### Computed electronic permittivity, band gap and density across crystals of three elements

This table covers 17 crystals of three elements. It shows electronic permittivity, band gap and density. Each value is a PBEsol result from VASP 6.6.1.

\begin{tabular}{lrrrr}
\hline
crystal & structure & electronic relative permittivity & band gap (eV) & density (g/cm³) \\
\hline
LiAlF4 & Cmmm & 2.035 & 7.46 & 3.077 \\
Na2SiO3 & Cmc2\_1 & 2.454 & 3.89 & 2.616 \\
K2AgCl3 & P-3m1 & 3.032 & 2.70 & 3.094 \\
Ba3SrCl8 & Pm-3m & 3.042 & 5.03 & 3.558 \\
Mg5ZnO6 & Cmmm & 3.502 & 2.73 & 4.163 \\
MgZnO2 & Cmmm & 3.611 & 1.94 & 4.078 \\
CaIF & P4/nmm & 3.857 & 4.05 & 4.338 \\
ZnSiO3 & R32 & 3.901 & 3.18 & 5.271 \\
Mg2SeS & I-42d & 4.441 & 2.83 & 2.731 \\
HfGe3O8 & Cmmm & 4.614 & 1.87 & 7.126 \\
Sr3SeO2 & P-3m1 & 4.852 & 1.49 & 5.015 \\
TiGeO4 & Pmma & 5.318 & 2.09 & 4.637 \\
MgCd5S6 & P31m & 5.749 & 1.42 & 4.414 \\
MgNb2O6 & P4\_2/mnm & 5.958 & 2.22 & 4.981 \\
Yb2Ti2O7 & Fd-3m & 6.014 & 2.60 & 7.481 \\
BeCd2S3 & P3m1 & 6.052 & 1.50 & 4.335 \\
ScAlO3 & cubic perovskite & 6.565 & 1.43 & 4.228 \\
\hline
\end{tabular}

- At the top of the range is ScAlO3, with the highest electronic permittivity: 6.565. At the bottom is LiAlF4, with 2.035.
- Electronic permittivity and band gap tend to move in opposite directions. Where the electronic permittivity is higher, the band gap is mostly smaller.
- Take CaIF and K2AgCl3. CaIF has the higher electronic permittivity, 3.857 against 3.032. But its band gap is larger, 4.05 eV against 2.70 eV.
- The same happens with Yb2Ti2O7 and HfGe3O8. Here Yb2Ti2O7 has a higher electronic permittivity (6.014, compared with 4.614 for HfGe3O8). Its band gap, however, is larger. The values are 2.60 eV for Yb2Ti2O7 and 1.87 eV for HfGe3O8.
- A mean electronic permittivity of 5.414 holds for the 3 crystals that contain sulfur. The remaining crystals average 4.197.